# Crystals of the Cu3Au type: computed shear modulus, lattice parameter a and formation energy

In the following table, 17 crystals of the Cu3Au type are compared by their shear modulus, lattice parameter a and formation energy, each value calculated with PET-OMAD-S in UPET.

| crystal | shear modulus (GPa) | a (Å) | formation energy (eV/atom) |
|---|---|---|---|
| Pd3Ir | 94 | 3.8541 | 0.13 |
| La3Y | 6 | 5.1039 | 0.06 |
| Sn3Pb | 5 | 4.7807 | 0.00 |
| Cu3Ir | 65 | 3.6415 | 0.13 |
| LuIn3 | 20 | 4.5290 | -0.37 |
| V3Cu | 22 | 3.6883 | 0.11 |
| ScAl3 | 62 | 4.0706 | -0.47 |
| LuTl3 | 9 | 4.6604 | -0.19 |
| YSn3 | 9 | 4.6456 | -0.52 |
| SrCa3 | 8 | 5.5673 | 0.01 |
| InCu3 | 39 | 3.7928 | 0.02 |
| Mg3Bi | 14 | 4.5645 | -0.15 |
| NbZn3 | 71 | 3.8780 | -0.18 |
| LaSn3 | 17 | 4.7386 | -0.58 |
| CdPt3 | 57 | 3.9771 | -0.17 |
| Cd3Au | 6 | 4.2400 | -0.12 |
| AlPb3 | 8 | 4.7972 | 0.17 |

The formation energy spans from -0.58 eV/atom for LaSn3 up to 0.17 eV/atom for AlPb3. Here, formation energy and lattice parameter a vary without any clear connection between them. Averaged over the 3 crystals that contain tin, the formation energy is -0.37 eV/atom. For the remaining crystals the mean is -0.07 eV/atom.